What we had here were 6 hafnium-doped crystals, and for each of them we calculated the change in volume per atom and substitution energy with r2SCAN+SOC, using the unnamed plane-wave code.

| crystal | crystal structure | defect | change in volume (%) | substitution energy (eV) |
|---|---|---|---|---|
| LiZrAlPd | F-43m | Hf-doped, cell of 32 atoms | −0.27 | 0.158 |
| TiNbAl2Ru4 | R-3m | Hf-doped, cell of 32 atoms | 0.49 | −0.042 |
| Ta3Au | Pm-3n | Hf-doped, cell of 32 atoms | 0.50 | −0.341 |
| Nb3In | Pm-3n | Hf-doped, cell of 32 atoms | 0.74 | −0.224 |
| Ti5Si3 | P6_3/mcm | Hf-doped, cell of 48 atoms | 0.89 | 0.675 |
| TiAlCu2 | Heusler | Hf-doped, cell of 32 atoms | 1.19 | −0.001 |

We looked for a link between substitution energy and change in volume per atom and, for these crystals, did not find a clear one. Among the 3 crystals that contain titanium, the average change in volume per atom was 0.86 %, against 0.32 % among all the others. Hf-doped TiAlCu2 stood out with the largest change in volume per atom of the set, 1.19 %, and Hf-doped LiZrAlPd with the smallest change in volume per atom, −0.27 %.

All defects were taken as neutral, with energies referred to atoms exchanged with the pure elements.